Calculations with r2SCAN in the unnamed plane-wave code gave the Debye temperature, Young's modulus and effective hole mass of 8 crystals that contain indium, which are listed in the table.

\begin{tabular}{lrrr}
\hline
crystal & elastic Debye temperature (K) & Young's modulus (GPa) & hole mass (mₑ) \\
\hline
MgInAsSe (R3m) & 249.10 & 59.1 & 0.2 \\
In4As3P (Pm) & 258.71 & 76.6 & 0.1 \\
GaInP2 (Cm) & 365.19 & 110.6 & 0.2 \\
In5BN6 (P31m) & 451.91 & 187.6 & 0.2 \\
GaInO3 (R3c) & 510.20 & 213.5 & 1.5 \\
YGa2InO6 (P-3m1) & 525.87 & 209.1 & 2.0 \\
AlInO3 (R3c) & 638.69 & 273.2 & 2.8 \\
Sc5InN6 (P-3m1) & 786.23 & 358.8 & 0.4 \\
\hline
\end{tabular}

Of all entries, AlInO3 had the largest effective hole mass, at 2.8 mₑ, and In4As3P the smallest, at 0.1 mₑ. Where the effective hole mass was larger, the Debye temperature was mostly higher too. An example that did not follow was YGa2InO6 against Sc5InN6. The effective hole mass was 2.0 mₑ for YGa2InO6 and 0.4 mₑ for Sc5InN6, yet the Debye temperature of YGa2InO6 (525.87 K) was lower than that of Sc5InN6 (786.23 K). The 3 crystals that contain oxygen had a mean effective hole mass of 2.1 mₑ, the others one of 0.2 mₑ.